The table gives transverse speed of sound and elastic constant C11 for 7 crystals that contain cadmium, calculated with vdW-DF-C09 in SIESTA 5.4.2.

```
crystal      structure  transverse speed of sound (km/s)  C11 (GPa)
CdMoSiO6          P312                               3.2     303.95
HfCdMoO6          P312                               2.7     282.63
HfCd2      cubic Laves                               2.2     178.72
BaCd2TeC          P3m1                               2.0      80.53
CdPbSeS            R3m                               1.8      86.87
Cd2Si     antifluorite                               1.7      89.32
CsKCdSe2         P-4m2                               1.3      36.04
```

The highest transverse speed of sound is that of CdMoSiO6, at 3.2 km/s, and the lowest is that of CsKCdSe2, at 1.3 km/s. Where the transverse speed of sound is higher, the elastic constant C11 is mostly higher too. The tendency fails for BaCd2TeC and Cd2Si: transverse speed of sound 2.0 km/s against 1.7 km/s, elastic constant C11 80.53 GPa against 89.32 GPa. The crystal with the higher transverse speed of sound, BaCd2TeC, has the lower elastic constant C11.